Calculations with PBEsol, run in VASP, supplied the maximum atomic spin moment, mean nearest-neighbour distance and density of the 8 crystals of three elements collected in the table below. The mean atomic mass does not come from the calculations at all but simply from the composition in the formula.

| crystal | structure | max. spin moment of an atom (μB) | mean nearest-neighbour distance (Å) | mean atomic mass (u) | density (g/cm³) |
|---|---|---|---|---|---|
| CuCrO2 | R-3m | 2.8 | 1.87 | 37 | 5.7 |
| InFeO3 | P6_3/mmc | 2.4 | 1.96 | 44 | 6.5 |
| FeAuO2 | C2/m | 3.3 | 2.00 | 71 | 10.0 |
| LaCrO3 | Pnma | 2.7 | 2.06 | 48 | 6.9 |
| FeCu5Se6 | P3m1 | 1.6 | 2.35 | 71 | 6.3 |
| V3Ga3As8 | P-6 | 0.3 | 2.39 | 69 | 4.9 |
| FeCoPd2 | Heusler | 3.1 | 2.57 | 82 | 10.4 |
| CoPd2Pt | P2/m | 2.0 | 2.69 | 117 | 14.0 |

As a rule, crystals with a higher density here also have a higher mean atomic mass, though the pattern is not without exceptions. The trend does not always hold. InFeO3 has a higher density than V3Ga3As8 (6.5 g/cm³ against 4.9 g/cm³), yet its mean atomic mass is lower: 44 u compared with 69 u. Density is mean atomic mass divided by volume per atom, so heavier atoms do not guarantee a denser crystal if they are spread out enough. That is what happens with V3Ga3As8: its volume per atom is 23.219 Å³, while that of InFeO3 is 11.180 Å³.